## Computed values: mean nearest-neighbour distance, work function and surface energy of films that contain thorium

This table holds calculated mean nearest-neighbour distance, work function and surface energy for 9 films that contain thorium. The method was r2SCAN, run in VASP 6.6.1.

```
crystal,crystal structure,film,mean nearest-neighbour distance (Å),work function (eV),surface energy (J/m²)
ThTl3(111),Cu3Au type,5.5 Å,3.119,3.548,0.81
ThB12(001),Fm-3m,11.3 Å,1.786,4.953,3.62
ThSb(001),rock salt,15.7 Å,3.138,3.429,0.65
Th3Na(111),Cu3Au type,8.6 Å,3.450,3.502,0.91
ThAl2(11-20),P6/mmm,8.8 Å,2.799,4.137,1.55
ThS(110),rock salt,4.0 Å,2.845,3.010,1.33
Th3Y(111),Cu3Au type,5.7 Å,3.407,3.552,1.01
ThN(001),rock salt,7.7 Å,2.522,2.195,1.31
ThSb2(100),P4/nmm,10.9 Å,3.117,4.169,1.07
```

Th3Na(111) has the largest mean nearest-neighbour distance in the table, at 3.450 Å. ThB12(001) has the smallest mean nearest-neighbour distance, at 1.786 Å. Crystals with a larger mean nearest-neighbour distance tend to have a lower surface energy. The rule is not strict.

Th3Na(111) and ThSb(001) break the pattern. With 3.450 Å against 3.138 Å, Th3Na(111) has the larger mean nearest-neighbour distance. Its surface energy of 0.91 J/m² is higher than the 0.65 J/m² of ThSb(001). Another counter-example is Th3Y(111) compared with ThTl3(111). The larger mean nearest-neighbour distance belongs to Th3Y(111), with 3.407 Å against 3.119 Å. Even so, Th3Y(111) has a surface energy of 1.01 J/m², which is higher than the 0.81 J/m² of ThTl3(111).